The volume per atom, density and density of states near the Fermi level of crystals that contain tin from calculation

Calculations with the unnamed plane-wave code at the r2SCAN+D3(BJ) level supply the volume per atom, density and density of states near the Fermi level of the 10 crystals that contain tin assembled in the table.

```json
[
  {"crystal": "AuSn2Bi2", "structure": "C222", "volume per atom (Å³)": 27.378, "density (g/cm³)": 10.3, "DOS within 0.2 eV of the Fermi level (states/eV per atom)": 0.498},
  {"crystal": "LiCdAuSn", "structure": "F-43m", "volume per atom (Å³)": 18.738, "density (g/cm³)": 9.6, "DOS within 0.2 eV of the Fermi level (states/eV per atom)": 0.216},
  {"crystal": "Cu3Sn", "structure": "Pmmn", "volume per atom (Å³)": 13.699, "density (g/cm³)": 9.4, "DOS within 0.2 eV of the Fermi level (states/eV per atom)": 0.255},
  {"crystal": "In2AuSn2", "structure": "C222", "volume per atom (Å³)": 24.526, "density (g/cm³)": 9.0, "DOS within 0.2 eV of the Fermi level (states/eV per atom)": 0.342},
  {"crystal": "InCuSn2", "structure": "P-6m2", "volume per atom (Å³)": 22.925, "density (g/cm³)": 7.5, "DOS within 0.2 eV of the Fermi level (states/eV per atom)": 0.394},
  {"crystal": "ZnSnO2", "structure": "C2/m", "volume per atom (Å³)": 13.012, "density (g/cm³)": 6.9, "DOS within 0.2 eV of the Fermi level (states/eV per atom)": 0.115},
  {"crystal": "Ti2Sn", "structure": "P6_3/mmc", "volume per atom (Å³)": 17.791, "density (g/cm³)": 6.7, "DOS within 0.2 eV of the Fermi level (states/eV per atom)": 0.452},
  {"crystal": "SnSe2", "structure": "R3m", "volume per atom (Å³)": 24.986, "density (g/cm³)": 6.1, "DOS within 0.2 eV of the Fermi level (states/eV per atom)": 0.249},
  {"crystal": "Sn2Se3S", "structure": "P3m1", "volume per atom (Å³)": 24.385, "density (g/cm³)": 5.7, "DOS within 0.2 eV of the Fermi level (states/eV per atom)": 0.326},
  {"crystal": "TaSnS4", "structure": "P-6m2", "volume per atom (Å³)": 20.964, "density (g/cm³)": 5.6, "DOS within 0.2 eV of the Fermi level (states/eV per atom)": 0.470}
]
```

The density spans the range from 5.6 g/cm³ for TaSnS4 to 10.3 g/cm³ for AuSn2Bi2. Knowing the volume per atom of a crystal in this set says little about its density, since the two vary without any evident pattern. Since density is the mean atomic mass divided by the volume per atom, it can be computed in g/cm³ by taking the mass in u, dividing by the volume in Å³, and multiplying by 1.6605. Although the volumes per atom of In2AuSn2 (24.526 Å³) and Sn2Se3S (24.385 Å³) are almost equal, their densities differ markedly, at 9.0 g/cm³ and 5.7 g/cm³. Those 3 crystals in the table that contain gold show a mean density of 9.6 g/cm³, the rest one of 6.8 g/cm³.